For each of 9 point defects in crystals that contain nitrogen, the table gives the defect formation energy and density of states near the Fermi level as calculated with PBE in Quantum ESPRESSO.

| crystal | crystal structure | defect | defect formation energy (eV) | DOS within 0.4 eV of the Fermi level (states/eV per atom) |
|---|---|---|---|---|
| Al2GaAs2N | Imm2 | Al-on-Ga antisite, cell of 30 atoms | -0.86 | 0.04 |
| TaN | WC type | O interstitial, cell of 37 atoms | 0.42 | 0.04 |
| AlGa3AsN3 | P3m1 | N-on-As antisite, cell of 32 atoms | -1.35 | 0.10 |
| AlGaAsN | P3m1 | Ga-on-Al antisite (site 1 of 3), cell of 36 atoms | 0.54 | 0.16 |
| HfWN2 | P-6 | W vacancy (site 3 of 3), cell of 35 atoms | 1.24 | 0.23 |
| TaWN2 | Imm2 | W vacancy, cell of 31 atoms | -2.09 | 0.23 |
| ZrHf2C2N | P3m1 | Zr vacancy, +2.4% biaxial strain in the (0001) plane, cell of 23 atoms | 6.53 | 0.24 |
| TaW3N4 | Amm2 | W vacancy (site 1 of 3), cell of 23 atoms | -2.61 | 0.29 |
| WMoN2 | Cmce | Mo vacancy, cell of 31 atoms | 0.46 | 0.40 |

The data show no evident relation between the defect formation energy and the density of states near the Fermi level. The Zr vacancy in ZrHf2C2N has the highest defect formation energy (6.53 eV), while the W vacancy in TaW3N4 has the lowest defect formation energy (-2.61 eV). The 3 crystals that contain tantalum have a mean defect formation energy of -1.43 eV, against 1.09 eV for the others.

All defects are neutral. Their energies refer to atoms exchanged with the pure elements.